Listed below are the mean nearest-neighbour distance and minimum optical phonon frequency of 12 crystals that contain gallium. All values were calculated with MACE-MPA-0 using MACE 0.3.16.

\begin{tabular}{lrr}
\hline
crystal & mean nearest-neighbour distance (Å) & min. optical phonon at Γ (cm⁻¹) \\
\hline
YGaBN3 (P3m1) & 1.819 & -177.9 \\
GdGa2InO6 (Cm) & 1.970 & 58.4 \\
AlGa2In2N5 (Imm2) & 1.981 & 86.0 \\
Ga3SbN4 (Cm) & 1.992 & 61.0 \\
Zn2GaAgO4 (P2/m) & 2.032 & -67.4 \\
AlGaAsN (P3m1) & 2.101 & 133.1 \\
YGa2N3 (Immm) & 2.133 & -259.3 \\
GaCuSO (P3m1) & 2.140 & 55.3 \\
Ga2In3N5 (R-3m) & 2.250 & -131.5 \\
Ga3CuAs2Se2 (P-4m2) & 2.456 & 54.5 \\
LiGa2Pd (Heusler) & 2.677 & 126.6 \\
AlGa (P4/mmm) & 2.884 & 127.3 \\
\hline
\end{tabular}

For these crystals, the mean nearest-neighbour distance shows no clear dependence on the minimum optical phonon frequency. The highest minimum optical phonon frequency in the table is found for AlGaAsN (133.1 cm⁻¹), the lowest for YGa2N3 (-259.3 cm⁻¹).

In the phonon table, imaginary frequencies are given with a negative sign. Their presence means that this form of the structure is not stable.